Below are the minimum optical phonon frequency and volume per atom of 15 crystals of two elements, all calculated in MACE 0.3.16 at the MACE-MPA-0 level.

\begin{tabular}{lrrr}
\hline
crystal & structure & min. optical phonon at Γ (cm⁻¹) & volume per atom (Å³) \\
\hline
ReO3 & ReO3 type & 230 & 13.616 \\
FeW3 & Fm-3m & 139 & 15.015 \\
CrAl5 & P6\_322 & 120 & 14.667 \\
RuAs2 & Pnnm & 117 & 17.097 \\
HfO2 & P2\_1/c & 96 & 11.754 \\
GeC & P3m1 & 93 & 12.380 \\
PtS & P4\_2/mmc & 90 & 19.085 \\
TaW3 & Pm-3n & 76 & 16.718 \\
Ti2Nb5 & C2/m & 63 & 17.955 \\
SiGe3 & P-6m2 & 60 & 22.706 \\
AlPt2 & I4/mmm & 54 & 14.880 \\
ZrS2 & P4\_2/nmc & 37 & 21.050 \\
Ge3Sb4 & P31c & 20 & 31.535 \\
Cd7Sn & P4/mmm & 16 & 23.581 \\
CaAl6 & Pm-3m & -101 & 33.366 \\
\hline
\end{tabular}

The highest minimum optical phonon frequency belongs to ReO3 (230 cm⁻¹), the lowest to CaAl6 (-101 cm⁻¹). Broadly, minimum optical phonon frequency and volume per atom run opposite, so a higher minimum optical phonon frequency usually means a smaller volume per atom. The trend fails for FeW3 against GeC. With the higher minimum optical phonon frequency (139 cm⁻¹ against 93 cm⁻¹), FeW3 has the larger volume per atom (15.015 Å³ against 12.380 Å³). In the phonon table, negative values mark imaginary frequencies, and any such value means the structure is unstable in this form.